A comparison of minimum direct gap, effective hole mass and effective electron mass across crystals of four elements

The following table lists 12 crystals of four elements together with their minimum direct gap, effective hole mass and effective electron mass, values that were obtained from mBJ calculations carried out in VASP. The crystal structures used in these calculations had previously been relaxed with r2SCAN. It should be kept in mind that the mean atomic mass is determined by the formula and is not an outcome of the calculations.

```
crystal             mean atomic mass (u)  minimum direct gap (eV)  hole mass (mₑ)  electron mass (mₑ)
Ag2GePbO4 (Ama2)                    69.9                      2.4           2.488               0.916
ZrIn2PbO6 (R32)                     62.4                      3.0           2.436               1.211
Hf2SiSnO8 (Cmm2)                    52.6                      4.8           2.362               0.611
ScZnInO4 (R3m)                      41.3                      3.3           2.132               0.400
BaTi2SnO6 (Amm2)                    44.8                      2.2           2.082               1.149
BaSr2Zr3O9 (P-3m1)                  48.7                      4.4           1.512               0.599
YScGaN3 (P3m1)                      40.9                      2.6           0.821               0.462
YScIn2N4 (P4mm)                     52.4                      1.6           0.807               0.449
Y2AlIn3N6 (Cm)                      52.8                      1.6           0.802               0.165
Sc2AlIn2N5 (C2/m)                   41.7                      2.5           0.775               0.655
Y2Sc2AlN5 (C2/m)                    36.5                      2.0           0.477               0.362
ZnHgTeSe (P3m1)                    118.1                      0.5           0.209               0.093
```

Of all the crystals listed, Ag2GePbO4 shows the largest effective hole mass (2.488 mₑ), while the smallest effective hole mass belongs to ZnHgTeSe (0.209 mₑ). The effective hole mass and the effective electron mass broadly move together in this set, so that crystals with a larger effective hole mass mostly show a larger effective electron mass as well. ScZnInO4 runs against this tendency: its effective hole mass of 2.132 mₑ is larger than that of Sc2AlIn2N5 (0.775 mₑ), yet its effective electron mass, 0.400 mₑ, is smaller than the 0.655 mₑ found for Sc2AlIn2N5. Averaging the effective hole mass separately gives 2.169 mₑ for the 6 crystals that contain oxygen and 0.648 mₑ for the rest of the table.